Here you will find calculated values of the substitution energy and density of states near the Fermi level for 12 tin-doped crystals. The calculations were done with PBEsol in Quantum ESPRESSO.

\begin{tabular}{lrrrr}
\hline
crystal & crystal structure & defect & substitution energy (eV) & DOS within 0.4 eV of the Fermi level (states/eV per atom) \\
\hline
Al4CuPt & R-3m & Sn-doped, cell of 24 atoms & 0.352 & 0.33 \\
MoN & P6\_3/mmc & Sn-doped, cell of 32 atoms & 4.288 & 0.40 \\
WSi2 & I4/mmm & Sn-doped, cell of 27 atoms & 2.254 & 0.14 \\
ZrTi2N3 & I4/mmm & Sn-doped, cell of 30 atoms & 6.184 & 0.38 \\
Tl & hcp & Sn-doped, cell of 36 atoms & -0.007 & 0.42 \\
Zr2CuSb3 & P-4m2 & Sn-doped, cell of 24 atoms & 0.652 & 0.59 \\
ScN & rock salt & Sn-doped, cell of 32 atoms & 4.865 & 0.07 \\
NbC & rock salt & Sn-doped, cell of 32 atoms & 5.581 & 0.37 \\
Ga2SbP & P3m1 & Sn-doped, cell of 36 atoms & 0.460 & 0.10 \\
AlCu & R-3m & Sn-doped, cell of 32 atoms & 0.922 & 0.32 \\
IrO2 & P4\_2/mnm & Sn-doped, cell of 24 atoms & -1.899 & 0.45 \\
Zr2N & P4\_2/mnm & Sn-doped, cell of 24 atoms & 2.731 & 0.52 \\
\hline
\end{tabular}

- The highest density of states near the Fermi level in the table belongs to Sn-doped Zr2CuSb3, at 0.59 states/eV per atom. The lowest belongs to Sn-doped ScN, at 0.07 states/eV per atom.
- In this table, the density of states near the Fermi level and the substitution energy show no clear relation to each other.
- The 3 crystals that contain zirconium have a mean density of states near the Fermi level of 0.50 states/eV per atom, and the others one of 0.29 states/eV per atom.

Each defect here is neutral, and its energy is taken relative to the pure elements, with which atoms are exchanged.